In the table that follows, 11 crystals that contain cobalt are listed together with their maximum atomic spin moment and density of states near the Fermi level. These values were not measured but calculated, with r2SCAN in Quantum ESPRESSO. The crystal structures had been relaxed beforehand with PBE.

| crystal | structure | max. spin moment of an atom (μB) | DOS within 0.2 eV of the Fermi level (states/eV per atom) |
|---|---|---|---|
| Mn3CoSi4 | R3 | 2.34 | 0.44 |
| MnFeCo3Ni3 | P4mm | 3.68 | 0.64 |
| CoNiB2 | P4/mmm | 0.78 | 0.32 |
| FeCo3Ni3Pt | P4mm | 3.23 | 0.81 |
| Fe6CoPt | P4/mmm | 3.15 | 0.38 |
| MnFe2CoB2 | Cm | 2.82 | 0.51 |
| CoNi6Pt | P4/mmm | 2.18 | 1.17 |
| TiAlCoNi | P4mm | 1.35 | 0.42 |
| Mn2CoPd | P4/mmm | 3.80 | 0.40 |
| CoF3 | R-3c | 3.14 | 0.75 |
| TaCo2 | cubic Laves | 1.68 | 0.93 |

In this table, knowing the maximum atomic spin moment of a crystal said little about its density of states near the Fermi level. For the 4 crystals that contain iron, the mean maximum atomic spin moment was 3.22 μB. For the rest of the table it was 2.18 μB.